The table lists the calculated change in volume per atom, substitution energy and distance to the site's neighbours of 10 silicon-doped crystals. All values were obtained with HSE06 in the unnamed code.

```json
[
  {"crystal": "BaTiO3", "crystal structure": "R3m", "defect": "Si-doped, cell of 35 atoms", "change in volume (%)": 6.7, "substitution energy (eV)": 9.9, "mean distance to neighbours (Å)": 2.428},
  {"crystal": "Ti8C5", "crystal structure": "R-3m", "defect": "Si-doped, cell of 26 atoms", "change in volume (%)": 3.9, "substitution energy (eV)": 4.1, "mean distance to neighbours (Å)": 2.300},
  {"crystal": "Al6C3N2", "crystal structure": "R-3m", "defect": "Si-doped, cell of 44 atoms", "change in volume (%)": 3.4, "substitution energy (eV)": 5.1, "mean distance to neighbours (Å)": 2.236},
  {"crystal": "Mo2C", "crystal structure": "P-31m", "defect": "Si-doped, cell of 27 atoms", "change in volume (%)": 3.4, "substitution energy (eV)": 2.8, "mean distance to neighbours (Å)": 2.425},
  {"crystal": "ZnSe", "crystal structure": "wurtzite", "defect": "Si-doped, cell of 36 atoms", "change in volume (%)": 1.5, "substitution energy (eV)": 3.2, "mean distance to neighbours (Å)": 2.637},
  {"crystal": "ZnS", "crystal structure": "R3m", "defect": "Si-doped, cell of 30 atoms", "change in volume (%)": 0.7, "substitution energy (eV)": 3.4, "mean distance to neighbours (Å)": 2.480},
  {"crystal": "In8As5N3", "crystal structure": "I-4m2", "defect": "Si-doped, cell of 32 atoms", "change in volume (%)": -0.2, "substitution energy (eV)": 1.7, "mean distance to neighbours (Å)": 2.582},
  {"crystal": "Hf2Ge", "crystal structure": "I4/mcm", "defect": "Si-doped, cell of 24 atoms", "change in volume (%)": -0.4, "substitution energy (eV)": -0.2, "mean distance to neighbours (Å)": 2.772},
  {"crystal": "GeSe2", "crystal structure": "I-42d", "defect": "Si-doped, cell of 48 atoms", "change in volume (%)": -0.4, "substitution energy (eV)": -0.6, "mean distance to neighbours (Å)": 2.283},
  {"crystal": "InP", "crystal structure": "rock salt", "defect": "Si-doped, cell of 32 atoms", "change in volume (%)": -1.6, "substitution energy (eV)": 0.3, "mean distance to neighbours (Å)": 2.468}
]
```

- The changes in volume per atom and substitution energies in the table are broadly correlated: crystals with a larger change in volume per atom mostly show a higher substitution energy.
- This trend is not followed by Si-doped Mo2C and Si-doped ZnS. For Si-doped Mo2C, the change in volume per atom is 3.4 % and the substitution energy is 2.8 eV, while for Si-doped ZnS they are 0.7 % and 3.4 eV. Thus the change in volume per atom of Si-doped Mo2C is larger, but its substitution energy is lower.
- The largest change in volume per atom in the table is found for Si-doped BaTiO3, at 6.7 %, and the smallest for Si-doped InP, at −1.6 %.